Calculated transverse speed of sound and lattice parameter a for 20 crystals with the wurtzite structure (PBE, VASP 6.6.1).

```
crystal  transverse speed of sound (km/s)  a (Å)
InBi                                 1.42   4.84
HgTe                                 1.32   4.70
CdTe                                 1.53   4.68
HgSe                                 1.34   4.43
AlSb                                 2.63   4.39
ZnTe                                 2.01   4.36
SiSn                                 2.92   4.28
InP                                  2.61   4.21
MgS                                  3.10   4.05
CuBr                                 1.52   4.04
SiGe                                 3.82   3.94
LiCl                                 2.32   3.93
FeSe                                 1.45   3.90
CuCl                                 1.61   3.82
HgO                                  0.88   3.82
CdO                                  1.74   3.68
PdS                                  1.11   3.62
PtSi                                 1.01   3.59
ZnO                                  2.75   3.29
WN                                   2.27   2.91
```

The transverse speed of sound does not follow the lattice parameter a in any obvious way across these crystals. InBi has the largest lattice parameter a, at 4.84 Å. WN has the smallest, at 2.91 Å. For the 3 entries that contain tellurium, the mean lattice parameter a comes to 4.58 Å, against 3.93 Å for the others.